Listed: Young's modulus and elastic constant C33 of 11 crystals that contain scandium. All values were calculated with PET-MAD-S 1.6 in UPET 0.3.1.

| crystal | structure | Young's modulus (GPa) | C33 (GPa) |
|---|---|---|---|
| Sc2Al2InN5 | R-3m | 370.17 | 492.1 |
| YScAl2N4 | R3m | 338.56 | 487.3 |
| Sc3InN4 | I4/mmm | 333.90 | 339.3 |
| Sc2Ga2InN5 | R-3m | 283.06 | 447.1 |
| ScGa6InN8 | P-42m | 223.83 | 242.4 |
| ScAl4InN6 | P3m1 | 220.64 | 321.6 |
| Sc2PBrCl2 | P4/mmm | 100.63 | 188.0 |
| ScBS3 | R-3c | 94.59 | 94.0 |
| NaScAg2P2 | P-62m | 92.31 | 90.7 |
| ScGaAs2 | R-3m | 65.25 | 155.4 |
| KScTe2 | R-3m | 54.04 | 46.3 |

The Young's modulus and the elastic constant C33 tend to increase together. Sc3InN4 and Sc2Ga2InN5 run against this. Sc3InN4 has the higher Young's modulus (333.90 GPa against 283.06 GPa), but its elastic constant C33, 339.3 GPa, is lower than the 447.1 GPa of Sc2Ga2InN5. Elastic constant C33: maximum for Sc2Al2InN5 (492.1 GPa), minimum for KScTe2 (46.3 GPa). The 6 crystals that contain nitrogen have a mean elastic constant C33 of 388.3 GPa, the others one of 114.9 GPa.

Calculations of this kind do not show whether all of these crystals can be made. Some of them exist only on paper.